Point defects in crystals that contain selenium and their distance to the site's neighbours, substitution energy and change in volume per atom

This covers 14 point defects in crystals that contain selenium. For each one the table gives distance to the site's neighbours, substitution energy and change in volume per atom, calculated with SevenNet-0+D3(BJ) in SevenNet 0.13.0.

```
crystal     crystal structure                                                               defect  mean distance to neighbours (Å)  substitution energy (eV)  change in volume (%)
HfSe2               CdI2 type                                            S-doped, cell of 27 atoms                             2.54                      -0.5                 -0.53
Ga2In2SeS3               P3m1                                           Cl-doped, cell of 32 atoms                             2.66                      -0.4                 -0.18
Sn2SeS3                Pmc2_1                                            I-doped, cell of 24 atoms                             3.00                      -0.4                  3.89
Zn3CdSe4                 Pmm2   I-doped, +1.2% biaxial strain in the (100) plane, cell of 32 atoms                             2.78                      -0.1                  1.24
Ga2TeSe                   R3m                                           Cd-doped, cell of 28 atoms                             2.67                       0.3                  1.35
WMoSe4                  P-6m2  P-doped, −1.6% biaxial strain in the (0001) plane, cell of 24 atoms                             2.43                       0.5                 -0.15
WTeSe                  P6_3mc                                           As-doped, cell of 24 atoms                             2.55                       0.8                  0.02
W2Se3S                  P-6m2                                           Te-doped, cell of 36 atoms                             2.72                       0.9                  1.09
MoTeSe                  P-6m2                                           Sb-doped, cell of 24 atoms                             2.70                       0.9                  1.39
TiSn2Se3S3               P3m1                                           Bi-doped, cell of 36 atoms                             2.77                       1.0                  1.00
Sb4Se3S3                   Pm                                            P-doped, cell of 40 atoms                             2.63                       1.0                 -0.33
Ga4TeSe3                 P3m1                                           Hg-doped, cell of 32 atoms                             2.77                       1.1                  0.68
MgCd5TeSe5                 Cm                                           Sb-doped, cell of 36 atoms                             2.79                       1.3                  0.91
Cd2SeS                     Pm                                           As-doped, cell of 32 atoms                             2.58                       1.6                  0.18
```

- The distance to the site's neighbours ranges from 2.43 Å for P-doped WMoSe4 to 3.00 Å for I-doped Sn2SeS3.
- Crystals with a larger change in volume per atom mostly have a larger distance to the site's neighbours as well. It's a tendency, not a rule.
- Compare Sb-doped MoTeSe with Sb-doped MgCd5TeSe5. Sb-doped MoTeSe has a larger change in volume per atom (1.39 % against 0.91 %). Its distance to the site's neighbours, though, is smaller: 2.70 Å against 2.79 Å.
- The mean distance to the site's neighbours is 2.57 Å for the 3 crystals that contain tungsten. For all others it is 2.72 Å.

The energies are for neutral defects, with atoms exchanged with the pure elements.